Calculated gap between filled and empty levels and substitution energy of manganese-doped crystals

The values in the table come from r2SCAN+rVV10 calculations in the unnamed code and give the gap between filled and empty levels and substitution energy of 7 manganese-doped crystals.

```
crystal	crystal structure	defect	gap between filled and empty levels (eV)	substitution energy (eV)
ZnO	zinc blende	Mn-doped, cell of 54 atoms	0.152	-0.418
InN	wurtzite	Mn-doped, cell of 36 atoms	0.000	0.257
Cu2ZnSnS4	I-4	Mn-doped, cell of 32 atoms	0.434	-0.264
WS2	P6_3/mmc	Mn-doped, cell of 24 atoms	0.000	1.980
MgSe	zinc blende	Mn-doped, cell of 54 atoms	2.866	1.094
ZnS	zinc blende	Mn-doped, cell of 32 atoms	2.435	-0.186
SnS2	P6_3mc	Mn-doped, cell of 54 atoms	1.219	-0.493
```

Comparing the substitution energy with the gap between filled and empty levels, we see no consistent pattern in this table.

Only neutral defects appear, and the reference for exchanged atoms is the pure elements.